Computed defect formation energy and outward shift of the neighbours for a set of point defects in crystals that contain cobalt

For 10 point defects in crystals that contain cobalt, the defect formation energy and outward shift of the neighbours listed here were obtained from calculations with PET-OMat-S, carried out in UPET.

| crystal | crystal structure | defect | defect formation energy (eV) | mean outward shift of neighbours (Å) |
|---|---|---|---|---|
| LiCoAs | P4/nmm | Co vacancy, cell of 23 atoms | 1.01 | −0.054 |
| InCo3SnS2 | R-3m | S-on-In antisite, cell of 28 atoms | 1.18 | −0.293 |
| CoNi3Si8 | R-3m | Si vacancy (site 2 of 4), cell of 35 atoms | 1.19 | 0.024 |
| CoRu2Sn | Heusler | Ru-on-Sn antisite, cell of 32 atoms | 1.42 | −0.077 |
| Ti2CoNiSi2 | Pmn2_1 | Ni-on-Ti antisite (site 2 of 2), cell of 24 atoms | 1.63 | −0.022 |
| CoSbS | P2_13 | Sb-on-S antisite, cell of 24 atoms | 1.74 | 0.126 |
| AlFeCo2 | Heusler | Co-on-Al antisite, cell of 32 atoms | 1.75 | −0.019 |
| TaCo2Ru | P4/mmm | Co vacancy, cell of 31 atoms | 1.95 | −0.002 |
| CoSb3 | Im-3 | Sb vacancy, cell of 31 atoms | 2.29 | 0.123 |
| CoP3 | Im-3 | P-on-Co antisite, cell of 32 atoms | 3.78 | 0.122 |

A tendency is apparent: the outward shift of the neighbours is mostly larger in those crystals where the defect formation energy is higher. An exception is found in the Ni-on-Ti antisite in Ti2CoNiSi2 and the Si vacancy in CoNi3Si8. The defect formation energy of the Ni-on-Ti antisite in Ti2CoNiSi2 is higher (1.63 eV against 1.19 eV), but its outward shift of the neighbours, at −0.022 Å, is smaller than that of the Si vacancy in CoNi3Si8, at 0.024 Å. A similar defect formation energy, 1.18 eV for the S-on-In antisite in InCo3SnS2 and 1.19 eV for the Si vacancy in CoNi3Si8, is accompanied here by a distinct difference in outward shift of the neighbours, −0.293 Å as compared with 0.024 Å. The energies given here are for neutral defects and assume exchange of atoms with the pure elements.